Below are 8 crystals of space group P-3m1 that contain phosphorus with their mean nearest-neighbour distance, density and density of states near the Fermi level. The values come from r2SCAN calculations in the unnamed code. The mean atomic mass is not a calculated result. It follows from the formula.

| crystal | mean nearest-neighbour distance (Å) | density (g/cm³) | mean atomic mass (u) | DOS within 0.2 eV of the Fermi level (states/eV per atom) |
|---|---|---|---|---|
| SrCaCu2P2 | 2.60 | 4.50 | 53 | 0.09 |
| ScBP2 | 2.25 | 3.23 | 29 | 0.24 |
| GaBP2 | 2.19 | 4.08 | 36 | 0.28 |
| InBP2 | 2.36 | 4.51 | 47 | 0.34 |
| Hf2PC | 2.41 | 10.95 | 100 | 0.47 |
| Zr2PC | 2.44 | 5.94 | 56 | 0.54 |
| Ta2NbP3 | 2.52 | 9.40 | 91 | 0.59 |
| Ti3PO2 | 2.21 | 4.98 | 34 | 0.71 |

SrCaCu2P2 has the largest mean nearest-neighbour distance in the table (2.60 Å) and GaBP2 the smallest (2.19 Å). There is a general tendency for the mean atomic mass to increase with the mean nearest-neighbour distance. Compare SrCaCu2P2 with Hf2PC: the mean nearest-neighbour distance is 2.60 Å and 2.41 Å respectively, so SrCaCu2P2 has the larger mean nearest-neighbour distance, yet its mean atomic mass is lower (53 u against 100 u).